**A table of shear modulus and density for crystals that contain tin**

For 8 crystals that contain tin, the table gives the shear modulus and density. These are calculated values, obtained with PBEsol in Quantum ESPRESSO 7.5.

```json
[
  {"crystal": "SnPb3Te4", "structure": "Pm-3m", "shear modulus (GPa)": 28.2, "density (g/cm³)": 7.9},
  {"crystal": "SnAs", "structure": "rock salt", "shear modulus (GPa)": 36.5, "density (g/cm³)": 6.9},
  {"crystal": "Al3Ni4Sn", "structure": "Im-3m", "shear modulus (GPa)": 66.2, "density (g/cm³)": 7.1},
  {"crystal": "Sn4TeSe2S", "structure": "Pmmm", "shear modulus (GPa)": 25.9, "density (g/cm³)": 6.2},
  {"crystal": "V3Sn", "structure": "Pm-3n", "shear modulus (GPa)": 9.7, "density (g/cm³)": 7.7},
  {"crystal": "Ba2ZrSnO6", "structure": "Fm-3m", "shear modulus (GPa)": 95.4, "density (g/cm³)": 6.7},
  {"crystal": "SnS", "structure": "rock salt", "shear modulus (GPa)": 33.8, "density (g/cm³)": 5.3},
  {"crystal": "ZrNiSn", "structure": "half-Heusler", "shear modulus (GPa)": 80.0, "density (g/cm³)": 8.0}
]
```

In this table, ZrNiSn has the highest density, at 8.0 g/cm³, and SnS the lowest, at 5.3 g/cm³. Knowing the shear modulus of a crystal here tells you little about its density.